### Sheets that contain tin: minimum direct gap, ionisation energy and layer spacing

For 10 sheets that contain tin, the minimum direct gap, ionisation energy and layer spacing below were calculated with PBE+D3(BJ) in VASP.

\begin{tabular}{lrrrr}
\hline
crystal & form & minimum direct gap (eV) & ionisation energy (eV) & layer spacing (Å) \\
\hline
SnS2 & parallel, S over a deeper S & 1.7 & 6.72 & 5.816 \\
GeSnSe4 & 3 layers & 0.3 & 5.71 & 5.951 \\
SnO2 & turned 180°, O over O & 2.8 & 8.25 & 5.212 \\
TiSn4S10 & 2 layers & 1.0 & 6.45 & 5.771 \\
Hf2SnS6 & 2 layers & 1.6 & 6.52 & 5.848 \\
HgSnSe2 & 3 layers & 0.9 & 5.41 & 4.611 \\
TiSn2S6 & 2 layers & 0.9 & 6.39 & 5.752 \\
Pt3SnSe6S2 & 2 layers & 0.9 & 5.27 & 5.295 \\
SnSe2 & 4 layers & 0.9 & 5.85 & 6.021 \\
GeSnS4 & 3 layers & 1.1 & 6.43 & 5.800 \\
\hline
\end{tabular}

The highest ionisation energy belongs to SnO2, the lowest to Pt3SnSe6S2. As a rule, a larger minimum direct gap goes with a higher ionisation energy in this table. One exception: Pt3SnSe6S2 has a larger minimum direct gap than GeSnSe4 (0.9 eV against 0.3 eV), while its ionisation energy is lower (5.27 eV against 5.71 eV).